## Crystals of space group R3m compared by effective electron mass and density

Calculated values only: effective electron mass and density of 7 crystals of space group R3m, obtained with VASP 6.6.1 at the PBEsol level.

| crystal | electron mass (mₑ) | density (g/cm³) |
|---|---|---|
| Al5AsP4 | 0.318 | 2.647 |
| YScGa2N4 | 0.312 | 6.172 |
| CsS3F | 4.058 | 2.384 |
| Zn2Cd2Te3Se | 0.063 | 5.746 |
| Mg2Cd3O5 | 0.121 | 5.353 |
| Al5B2As7 | 0.102 | 3.981 |
| Si6SnC7 | 0.401 | 3.968 |

The density mostly runs against the effective electron mass here, with some exceptions. YScGa2N4 and Al5B2As7 go against this: YScGa2N4 has the larger effective electron mass (0.312 mₑ against 0.102 mₑ), yet its density is higher, 6.172 g/cm³ against 3.981 g/cm³.